Computed surface energy, band gap and electron affinity for films with (11-20) faces that contain chlorine

What we had here were 13 films with (11-20) faces that contain chlorine, and for each of them we calculated the surface energy, band gap and electron affinity with PBE, using Quantum ESPRESSO 7.5.

| crystal | crystal structure | film | surface energy (J/m²) | band gap (eV) | electron affinity (eV) |
|---|---|---|---|---|---|
| Cs2PtI3Cl3(11-20) | R3m | 16.1 Å | 0.063 | 1.2 | 4.787 |
| Cd2AsCl(11-20) | P3m1 | 9.0 Å | 0.094 | 0.8 | 4.357 |
| Cu3Ag2BrCl4(11-20) | R3m | 5.9 Å | -0.064 | 1.3 | 4.167 |
| Mg2PCl(11-20) | P3m1 | 9.9 Å | 0.579 | 1.5 | 3.539 |
| GaAgSbCl(11-20) | R3m | 4.4 Å | 0.180 | 2.1 | 3.430 |
| Na3Ag2Cl5(11-20) | R-3m | 6.1 Å | 0.268 | 2.4 | 2.875 |
| NaCuCl2(11-20) | P3m1 | 6.1 Å | -0.004 | 2.2 | 2.603 |
| Ca2NCl(11-20) | P-3m1 | 5.4 Å | 0.883 | 0.5 | 2.231 |
| Sr2IBrCl2(11-20) | R3m | 7.2 Å | 0.259 | 3.7 | 2.120 |
| Li4BrCl3(11-20) | R-3m | 3.7 Å | 0.178 | 4.9 | 1.924 |
| K2BrCl(11-20) | R-3m | 6.9 Å | 0.239 | 3.8 | 1.724 |
| K4NaCl5(11-20) | R-3m | 4.4 Å | 0.214 | 4.5 | 1.577 |
| K2HCl(11-20) | R-3m | 4.3 Å | 0.204 | 3.1 | 0.952 |

On the whole, band gap and electron affinity pulled in opposite directions here. Where the band gap was larger, the electron affinity was mostly smaller. An exception we marked was Mg2PCl(11-20). Its band gap of 1.5 eV was larger than the 0.5 eV of Ca2NCl(11-20), but its electron affinity of 3.539 eV came out larger than the 2.231 eV of Ca2NCl(11-20). The largest band gap in the table belonged to Li4BrCl3(11-20) (4.9 eV), and the smallest band gap belonged to Ca2NCl(11-20) (0.5 eV).